Volume per atom and band gap of crystals of space group C2

The volume per atom and band gap shown here were calculated for 9 crystals of space group C2 with VASP 6.6.1 at the PBEsol level.

```
crystal	volume per atom (Å³)	band gap (eV)
K2Ag2SiGeO6	14.7	1.228
Al5BO	17.8	0.000
Si4Sn	22.5	0.424
Nb4AsP3	15.9	0.000
Cu2B2Te3S	19.1	0.755
HfV2O6	20.2	0.000
InAu4Sn	19.3	0.000
Zr2Hf2TiAlN6	10.8	0.000
HfTaSi2Ge2	15.7	0.000
```

Compared crystal by crystal, volume per atom and band gap follow no recognizable pattern. For Cu2B2Te3S the volume per atom is 19.1 Å³, for InAu4Sn it is 19.3 Å³, almost the same. The band gap, by contrast, is 0.755 eV for Cu2B2Te3S and 0.000 eV for InAu4Sn.